In this section we look at 12 point defects in crystals that contain chlorine, whose maximum atomic spin moment and defect formation energy were calculated with PBE+D3(BJ) in VASP and are given in the table below.

| crystal | crystal structure | defect | max. spin moment of an atom (μB) | defect formation energy (eV) |
|---|---|---|---|---|
| ZrTiBr3Cl3 | P31m | Br vacancy, cell of 23 atoms | 0.802 | 3.528 |
| NbS2Cl2 | C2/m | Nb interstitial, cell of 31 atoms | 0.651 | 0.264 |
| NbSbI4Cl4 | Imm2 | I vacancy (1-fold site), cell of 29 atoms | 0.356 | 1.638 |
| ScCl3 | R-3 | Cl vacancy, +1.5% biaxial strain in the (0001) plane, cell of 31 atoms | 0.170 | 3.878 |
| BiSCl | Pnma | Cl interstitial, cell of 25 atoms | 0.227 | 1.504 |
| TiCl3 | P6_3/mcm | Ti vacancy, cell of 23 atoms | 0.000 | 2.461 |
| HfTiCl8 | P2 | Cl vacancy (site 3 of 4), cell of 29 atoms | 0.777 | 2.294 |
| Mg3Cl5F | P3m1 | F vacancy, cell of 35 atoms | 0.031 | 6.345 |
| MgCl2 | CdI2 type | Cl vacancy, cell of 26 atoms | 0.034 | 1.665 |
| HfNCl | R-3m | Hf vacancy, cell of 23 atoms | 0.350 | 12.187 |
| VBrCl | Cm | Br vacancy, cell of 35 atoms | 2.649 | 3.728 |
| Al2Se2BrCl | Pmm2 | Al vacancy (next to 2 Cl and 4 Se), −1.2% biaxial strain in the (001) plane, cell of 23 atoms | 0.249 | 3.489 |

The defect formation energy ranges from 0.264 eV for the Nb interstitial in NbS2Cl2 up to 12.187 eV for the Hf vacancy in HfNCl. Setting the maximum atomic spin moment beside the defect formation energy, we see no recognizable trend in the values of this table. With 0.356 μB and 0.350 μB, the I vacancy in NbSbI4Cl4 and the Hf vacancy in HfNCl hardly differ in maximum atomic spin moment, and yet the defect formation energy of the I vacancy in NbSbI4Cl4, 1.638 eV, is clearly distinct from that of the Hf vacancy in HfNCl, 12.187 eV.

We treat the defects as neutral, with energies that refer to exchanging atoms with the pure elements.